### Crystals that contain aluminium: minimum direct gap and formation energy

Below are 14 crystals that contain aluminium. For each one the table gives the minimum direct gap and formation energy, as calculated with PBE in CP2K 2026.2.

| crystal | minimum direct gap (eV) | formation energy (eV/atom) |
|---|---|---|
| AlGa2P2N (Imm2) | 0.4 | -0.44 |
| AlB3P2N2 (P3m1) | 0.8 | -0.48 |
| Al2GaAsP2 (I-4m2) | 1.7 | -0.53 |
| AlGaBi2O6 (R-3) | 2.5 | -1.61 |
| AlGaIn2S6 (R3) | 0.7 | -0.65 |
| Al4AsP3 (Amm2) | 1.5 | -0.62 |
| YScAl2N4 (P-42m) | 1.8 | -1.34 |
| AlGa2InO6 (P-3m1) | 1.9 | -1.92 |
| La2LuAl3O9 (Cmmm) | 3.5 | -3.18 |
| LuAlO3 (I4/mcm) | 4.0 | -3.19 |
| AlP (wurtzite) | 2.4 | -0.66 |
| AlGaWO6 (P-42_1m) | 1.3 | -2.28 |
| Zn3AlInO6 (R3m) | 1.3 | -1.78 |
| Zn2Al3GaO8 (Cm) | 2.2 | -2.28 |

On the whole, formation energy and minimum direct gap pull in opposite directions here: where the formation energy is higher, the minimum direct gap is usually smaller. Exceptions exist. Take AlP: its formation energy, -0.66 eV/atom, is higher than that of AlGaWO6, -2.28 eV/atom. Yet its minimum direct gap, 2.4 eV, is larger than that of AlGaWO6, 1.3 eV.

On average, the formation energy is -2.32 eV/atom for the 7 crystals that contain oxygen, and -0.67 eV/atom for the others. AlGaIn2S6 and AlP have nearly the same formation energy (-0.65 eV/atom and -0.66 eV/atom), but their minimum direct gap differs clearly: 0.7 eV against 2.4 eV. The highest formation energy in the table belongs to AlGa2P2N (-0.44 eV/atom). The lowest formation energy belongs to LuAlO3 (-3.19 eV/atom).